This page collects calculated distance to the site's neighbours and change in volume per atom for 9 point defects in crystals that contain zinc. The calculations were carried out in UPET 0.3.1 at the PET-OMat-S level.

| crystal | crystal structure | defect | mean distance to neighbours (Å) | change in volume (%) |
|---|---|---|---|---|
| ZnSiN2 | R3m | Ga-doped, cell of 28 atoms | 1.857 | 1.0 |
| MgZn5O6 | Cm | Ga-doped, cell of 36 atoms | 1.907 | 0.6 |
| Zn2Sn3O8 | P6_3mc | Sb-doped, cell of 26 atoms | 2.215 | 4.3 |
| Mg3Zn5O8 | Pm | La-doped, cell of 32 atoms | 2.281 | 4.5 |
| ZnS | zinc blende | 6.25% P | 2.295 | 0.6 |
| ZnIn2S4 | spinel | Cu-doped, cell of 28 atoms | 2.368 | −0.4 |
| Mg2Zn2SeS3 | Cm | 12.5% Ga, +1.6% biaxial strain in the (10-10) plane | 2.427 | 0.7 |
| Ti2ZnCuSi4 | P-4m2 | 12.5% Ta | 2.781 | 0.5 |
| ZnCu2SiTe4 | I-42m | Sn-doped, cell of 32 atoms | 2.806 | 2.0 |

Of all crystals in the table, Cu-doped ZnIn2S4 has the smallest change in volume per atom (−0.4 %) and La-doped Mg3Zn5O8 the largest (4.5 %). The change in volume per atom cannot be told from the distance to the site's neighbours here, since no clear relation between the two is found. The mean change in volume per atom is 3.1 % for the 3 crystals that contain oxygen and 0.7 % for all others.